Volume per atom and density across crystals that contain silicon

This table covers 8 crystals that contain silicon. It shows volume per atom and density. These were computed with PET-MAD-S 1.6, using UPET. Note on the mass column: it is taken from the formula, not from the calculations.

```
crystal     structure  volume per atom (Å³)  mean atomic mass (u)  density (g/cm³)
IrSiGe       P6_3/mmc                 14.58                  97.6           11.122
TaReSi           Ima2                 14.80                 131.7           14.780
Sc2Pt3Si2        Pbam                 16.11                 104.5           10.767
Nb8Ni2SiSn       P422                 16.91                  84.0            8.245
SiGe2            P3m1                 21.89                  57.8            4.384
Si4Sn           I-4m2                 22.79                  46.2            3.367
Si3Ge9Sn4        P3m1                 25.32                  75.8            4.970
Si2Ge3Sn5          Cm                 28.25                  86.8            5.099
```

TaReSi has the highest density, at 14.780 g/cm³. Si4Sn has the lowest, at 3.367 g/cm³. Sort the crystals by mean atomic mass. The density then mostly rises along the list. So a higher mean atomic mass tends to go with a higher density. Sc2Pt3Si2 and IrSiGe are one exception. The mean atomic mass of Sc2Pt3Si2 is higher (104.5 u against 97.6 u). But its density is lower (10.767 g/cm³ against 11.122 g/cm³). Why is Sc2Pt3Si2 less dense than IrSiGe? Its atoms are heavier, but they take up more room: 16.11 Å³ per atom, against 14.58 Å³. Density is mean atomic mass divided by volume per atom. The larger volume more than makes up for the higher mass. The mean density is 5.420 g/cm³ for the 4 crystals that contain tin, and 10.263 g/cm³ for the others.